For this sheet I ran PBEsol calculations in VASP on 9 films that contain gadolinium. The table gives the resulting work function, net spin moment per atom, density of states near the Fermi level and surface energy.

\begin{tabular}{lrrrrrr}
\hline
crystal & crystal structure & film & work function (eV) & net moment per atom (μB) & DOS within 0.2 eV of the Fermi level (states/eV per atom) & surface energy (J/m²) \\
\hline
GdFe2Ge2(100) & I4/mmm & 4.0 Å & 4.2 & 1.90 & 0.846 & 1.73 \\
GdPt3(111) & Cu3Au type & 4.7 Å & 4.0 & 1.76 & 1.066 & 1.60 \\
GdAl3Cu(100) & I4mm & 6.2 Å & 4.1 & 1.45 & 0.781 & 1.54 \\
GdZnSi(11-20) & P-6m2 & 4.1 Å & 3.9 & 2.45 & 0.987 & 1.51 \\
GdNiSi(100) & P4/nmm & 10.1 Å & 3.3 & 2.42 & 0.928 & 1.51 \\
GdPd3(111) & Cu3Au type & 4.7 Å & 3.9 & 1.80 & 0.489 & 1.46 \\
GdAg(110) & CsCl type & 7.7 Å & 3.2 & 3.63 & 2.253 & 1.03 \\
Gd2BiO2(101) & I4/mmm & 3.7 Å & 3.4 & 2.75 & 0.326 & 0.88 \\
GdC2(110) & I4/mmm & 7.8 Å & 2.8 & 2.31 & 0.362 & 0.72 \\
\hline
\end{tabular}

In most cases, the crystal with the larger work function also has the higher surface energy. Not every pair follows this. For GdPd3(111) the work function is 3.9 eV and for GdNiSi(100) it is 3.3 eV, so GdPd3(111) has the larger work function, yet the surface energy of GdPd3(111), 1.46 J/m², is lower than that of GdNiSi(100), 1.51 J/m².